**Calculated net spin moment per atom and density of states near the Fermi level of crystals that contain nickel**

For each of 20 crystals that contain nickel, the table shows the net spin moment per atom and density of states near the Fermi level. These are calculated values (PBEsol, FLEUR). The geometries used here had been relaxed with PBE first.

| crystal | structure | net moment per atom (μB) | DOS within 0.2 eV of the Fermi level (states/eV per atom) |
|---|---|---|---|
| MnNi6Pt | P4/mmm | 0.882 | 1.506 |
| MnNi3 | Pmmm | 1.219 | 1.319 |
| CoNi2Ru | Cmmm | 0.803 | 1.429 |
| CoNi2Pd | C2/m | 0.869 | 1.265 |
| MnCoNiSn | F-43m | 1.240 | 0.871 |
| CoNi2Mo | F-43m | 0.201 | 1.173 |
| Fe2Ni3Pd2Ru | Pmm2 | 1.148 | 1.116 |
| Ni3Pd2 | R-3m | 0.538 | 1.711 |
| Co2NiCu | P-6m2 | 1.002 | 0.948 |
| InCoNi | P6_3/mmc | 0.323 | 1.293 |
| CoNi2Pd | R3m | 0.841 | 1.344 |
| NiS | rock salt | 0.000 | 0.710 |
| FeNiPdPt | Pmmm | 1.170 | 0.840 |
| CoNiCu2 | Pmm2 | 0.493 | 1.061 |
| Co3NiRu4 | P4/mmm | 0.651 | 1.638 |
| Mn3Fe2Ni5 | P4/mmm | 1.992 | 0.949 |
| MgMn2Al4Ni | Pmmm | 0.547 | 0.488 |
| NiAg2Ru | P4/mmm | 0.000 | 1.503 |
| Co3NiCu2 | C2/m | 0.909 | 1.341 |
| Ni3Pd | Cmmm | 0.532 | 1.532 |

There is no obvious link between the density of states near the Fermi level and the net spin moment per atom here. MnNi6Pt and NiAg2Ru are almost level in density of states near the Fermi level, at 1.506 states/eV per atom and 1.503 states/eV per atom. In net spin moment per atom they are well apart, at 0.882 μB and 0.000 μB.